Maximum atomic spin moment and gap between filled and empty levels across point defects in crystals that contain indium

For 10 point defects in crystals that contain indium, the table gives the maximum atomic spin moment and gap between filled and empty levels as r2SCAN+D4 calculations in the unnamed plane-wave code yield them. All calculations start from structures that r2SCAN had already relaxed.

| crystal | crystal structure | defect | max. spin moment of an atom (μB) | gap between filled and empty levels (eV) |
|---|---|---|---|---|
| Mg2InAgS4 | I-42m | 5% Bi | 0.308 | 0.73 |
| Li2In2SeS3 | C2 | 16.7% P | 0.445 | 0.59 |
| Al2GaInO6 | R3 | In vacancy, cell of 39 atoms | 0.611 | 0.39 |
| Al2InN3 | Cm | far pair of C dopants, cell of 36 atoms | 0.391 | 0.36 |
| Al2Ga3InN6 | Cm | C-doped, cell of 36 atoms | 0.348 | 0.18 |
| GaInS2 | – | In vacancy, sheet, cell of 35 atoms | 0.225 | 0.14 |
| Ga2In4As3P3 | Cm | P-on-Ga antisite (next to 1 As and 3 P), cell of 36 atoms | 0.000 | 0.11 |
| InAlN2 | I-42d | In vacancy, cell of 31 atoms | 0.182 | 0.00 |
| Al2Ga4InP7 | R3m | P vacancy (site 1 of 7), cell of 41 atoms | 0.098 | 0.00 |
| InGaZnO4 | R3m | Hg-doped, cell of 28 atoms | 0.178 | 0.00 |

Of all entries, the In vacancy in Al2GaInO6 shows the largest maximum atomic spin moment (0.611 μB), while the P-on-Ga antisite in Ga2In4As3P3 shows the smallest (0.000 μB). Crystals with a larger maximum atomic spin moment tend to have a larger gap between filled and empty levels as well. Compare the In vacancy in Al2GaInO6 with Mg2InAgS4 with 5% Bi: the maximum atomic spin moment of the In vacancy in Al2GaInO6, 0.611 μB, exceeds that of Mg2InAgS4 with 5% Bi, 0.308 μB, yet the gap between filled and empty levels of the In vacancy in Al2GaInO6, 0.39 eV, is smaller than the 0.73 eV of Mg2InAgS4 with 5% Bi.